The table lists the defect formation energy, outward shift of the neighbours and maximum shift of a host atom of 9 point defects in crystals that contain sulfur. All values were calculated with SevenNet-0 in SevenNet 0.13.0.

| crystal | crystal structure | defect | defect formation energy (eV) | mean outward shift of neighbours (Å) | max. shift of a host atom (Å) |
|---|---|---|---|---|---|
| HfTeS | – | Hf vacancy, sheet, cell of 35 atoms | 3.4 | 0.11 | 0.14 |
| Zn2SeS | P-4m2 | Zn-on-S antisite, cell of 32 atoms | 3.2 | 0.10 | 0.11 |
| InCuSeS | Pmm2 | In vacancy, cell of 31 atoms | 2.2 | -0.18 | 0.28 |
| Co5NiS8 | F-43m | Ni-on-S antisite (next to 3 Co and 1 Ni), cell of 28 atoms | 2.0 | 0.21 | 0.32 |
| Rb4TeS | R-3m | Rb vacancy (4-fold site), cell of 23 atoms | 1.9 | 0.07 | 0.43 |
| B2CS | R3m | S vacancy, cell of 27 atoms | 1.8 | 0.39 | 0.39 |
| CdS | wurtzite | S vacancy, −1.6% biaxial strain in the (0001) plane, cell of 35 atoms | 1.2 | -0.22 | 0.48 |
| CuAgAs2S2 | Pmn2_1 | Ag vacancy, cell of 23 atoms | 0.4 | -0.15 | 0.26 |
| PtSeS | – | Se vacancy, sheet, cell of 35 atoms | 0.3 | 0.11 | 0.16 |

The outward shift of the neighbours ranges from -0.22 Å for the S vacancy in CdS to 0.39 Å for the S vacancy in B2CS. No clear tendency links the outward shift of the neighbours to the maximum shift of a host atom in these data. Only neutral defects are treated here. Their energies assume that atoms are exchanged with the pure elements.